This table covers 9 point defects in crystals that contain boron. The maximum gap near the Fermi level, defect formation energy and outward shift of the neighbours shown for each were calculated with PBEsol, with VASP 6.6.1 as the code.

```
crystal    crystal structure                                                                       defect  max. gap near the Fermi level (eV)  defect formation energy (eV)  mean outward shift of neighbours (Å)
AlBN2                   P3m1                                           N-on-Al antisite, cell of 36 atoms                                1.87                          6.16                                 -0.10
K3Na3B2S6                P-1                              B-on-S antisite (site 1 of 3), cell of 28 atoms                                0.66                          5.55                                  0.22
Ga2B3N5                   Cm                                    N vacancy (site 5 of 5), cell of 29 atoms                                1.52                          4.80                                  0.20
BAs                 wurtzite                                                  B vacancy, cell of 35 atoms                                0.58                          2.13                                 -0.04
GaBO3                   R-3c                                           B-on-Ga antisite, cell of 40 atoms                                3.74                          2.08                                 -0.08
GaBP2                    R3m                                                  B vacancy, cell of 27 atoms                                0.68                          0.91                                 -0.31
Ga5BP6                  P3m1                             B-on-Ga antisite (site 2 of 5), cell of 36 atoms                                0.52                          0.63                                 -0.28
AlGa2BN4                  Pm                            Al-on-Ga antisite (site 2 of 2), cell of 32 atoms                                2.59                         -1.73                                 -0.05
Al3BN4                 P-42m  Al-on-B antisite, +2.4% biaxial strain in the (001) plane, cell of 32 atoms                                2.83                         -2.08                                  0.23
```

For the outward shift of the neighbours, the range runs from -0.31 Å for the B vacancy in GaBP2 up to 0.23 Å for the Al-on-B antisite in Al3BN4. Comparing the maximum gap near the Fermi level with the outward shift of the neighbours across the table shows no clear pattern. Among the 5 crystals that contain gallium, the mean outward shift of the neighbours comes to -0.10 Å. The other crystals reach a mean of 0.08 Å. For the defects, we take the neutral charge state and measure energies against the pure elements as the source and sink of atoms.